## Calculated densities of states near the Fermi level for crystals that contain titanium

The densities of states near the Fermi level of 15 crystals that contain titanium were calculated with r2SCAN+rVV10, using VASP, and are given in the table. All structures had been relaxed with r2SCAN before these calculations. The mean atomic mass column comes from the formula, not from the calculations.

| crystal | DOS within 0.2 eV of the Fermi level (states/eV per atom) | mean atomic mass (u) |
|---|---|---|
| TiFe (CsCl type) | 0.2 | 52 |
| TiSi2 (Cmcm) | 0.2 | 35 |
| TiTaSi2Ge2 (F222) | 0.3 | 72 |
| TiVSi2Ge2 (F222) | 0.3 | 50 |
| TiGe2 (Fddd) | 0.3 | 64 |
| HfTiNb2N4 (P2/m) | 0.4 | 59 |
| Ti3WSi3Ge (Pm) | 0.5 | 61 |
| Zr2TiVSi4 (Pmm2) | 0.5 | 49 |
| ZrTi2VSi4 (Pmm2) | 0.5 | 44 |
| Ti4Si3Ge (P2/m) | 0.5 | 44 |
| TiAl3 (Cu3Au type) | 0.6 | 32 |
| TiAu4 (I4/m) | 0.7 | 167 |
| Sr2LaTiO6 (Fm-3m) | 0.8 | 46 |
| TiTaCo3Ru3 (P-4m2) | 1.1 | 89 |
| TiMo (CsCl type) | 1.7 | 72 |

Density of states near the Fermi level and mean atomic mass are not clearly related here.